Comparing longitudinal speed of sound, Poisson's ratio and density of states near the Fermi level across crystals of two elements

The following table covers 10 crystals of two elements. It shows their calculated longitudinal speed of sound, Poisson's ratio and density of states near the Fermi level, obtained with vdW-DF-cx in SIESTA.

| crystal | longitudinal speed of sound (km/s) | Poisson's ratio | DOS within 0.2 eV of the Fermi level (states/eV per atom) |
|---|---|---|---|
| YPb3 (Cu3Au type) | 2.61 | 0.398 | 0.6 |
| PbSe (NiAs type) | 3.23 | 0.295 | 0.0 |
| LuAu (CsCl type) | 3.55 | 0.331 | 0.5 |
| ScIn3 (Cu3Au type) | 3.68 | 0.317 | 0.5 |
| InSe (NiAs type) | 3.68 | 0.293 | 0.3 |
| Mg2Sn (antifluorite) | 4.83 | 0.221 | 0.1 |
| FeRh (CsCl type) | 5.57 | 0.330 | 1.1 |
| NbMo2 (Fmmm) | 6.31 | 0.315 | 0.5 |
| ScAl3 (Cu3Au type) | 7.76 | 0.182 | 0.3 |
| TiN (rock salt) | 10.09 | 0.222 | 0.4 |

For the density of states near the Fermi level, the two ends of the range are FeRh and PbSe. FeRh sits at the top with 1.1 states/eV per atom, and PbSe sits at the bottom with 0.0 states/eV per atom. Sorting the rows by Poisson's ratio reveals a pattern. Crystals whose Poisson's ratio is higher tend to have a density of states near the Fermi level that is higher, though not in every case.

PbSe and ScAl3 go against this tendency. PbSe has the higher Poisson's ratio of the two (0.295 and 0.182), but its density of states near the Fermi level of 0.0 states/eV per atom is lower than that of ScAl3, which is 0.3 states/eV per atom. The Poisson's ratio alone does not fix the density of states near the Fermi level. LuAu and FeRh have a similar Poisson's ratio, 0.331 and 0.330, and still a clearly different density of states near the Fermi level, 0.5 states/eV per atom and 1.1 states/eV per atom.